# Calculated values: effective electron mass and density of crystals that contain aluminium

The table below lists the effective electron mass and density of 13 crystals that contain aluminium, calculated with PBEsol in the unnamed plane-wave code.

| crystal | structure | electron mass (mₑ) | density (g/cm³) |
|---|---|---|---|
| ScAl2GaO6 | I-42m | 0.68 | 4.73 |
| Y2AlGaO6 | R3 | 0.58 | 5.81 |
| La3YAl4O12 | Im-3m | 0.52 | 6.35 |
| LuAlGa2O6 | Cm | 0.32 | 6.17 |
| Al2Ga3Sb5 | R3m | 0.03 | 5.03 |
| Al2Ga3InAs6 | P31m | 0.04 | 4.86 |
| Al3AgP2Te2 | P-4m2 | 0.40 | 4.24 |
| AlGaAsP | Pm | 0.11 | 3.92 |
| YScAl2O6 | Imm2 | 1.40 | 4.82 |
| Al3Ga2InSb6 | Pm | 0.04 | 4.95 |
| AlGa2In2N5 | I-4m2 | 0.11 | 6.10 |
| AlIn5As2P4 | Cm | 0.05 | 4.78 |
| YAl2BO6 | R32 | 0.46 | 4.39 |

Among these crystals, La3YAl4O12 shows the highest density (6.35 g/cm³), while AlGaAsP shows the lowest (3.92 g/cm³). No clear relation between the density and the effective electron mass is apparent in this table.

Calculations of this kind do not show whether all of these crystals can be made, and some of them exist only on paper.